Crystals that contain lead compared by formation energy and density

The rows hold 10 crystals that contain lead. Their formation energy and density are calculated values, obtained with PBEsol in Quantum ESPRESSO 7.5. Mean atomic masses follow from the formulas. They are not results of the calculations.

```
crystal            structure  formation energy (eV/atom)  density (g/cm³)  mean atomic mass (u)
HgPb3Se4                  Pm                      -0.313              7.2                 142.3
PbTiO3                   R3m                      -2.401              8.2                  60.6
Pb2TeSe                 P3m1                      -0.290              6.7                 155.2
MgSnPbS3                P3m1                      -0.786              5.5                  74.4
MgNi4Si2Pb             P-6m2                      -0.352              8.0                  65.3
NbAlPb2O6               Pmm2                      -2.221              8.6                  63.0
Sn2Pb2SeS3                Cm                      -0.504              6.8                 103.4
Si3Ge4Pb2C               R3m                       0.487              5.9                  80.1
NbPbO3      cubic perovskite                      -2.079              8.8                  69.6
SrCa6Pb               P4/mmm                      -0.156              3.0                  66.9
```

Where the formation energy is higher, the density is mostly lower. HgPb3Se4 and MgSnPbS3 go against this. HgPb3Se4 has the higher formation energy (-0.313 eV/atom against -0.786 eV/atom) but the higher density (7.2 g/cm³ against 5.5 g/cm³).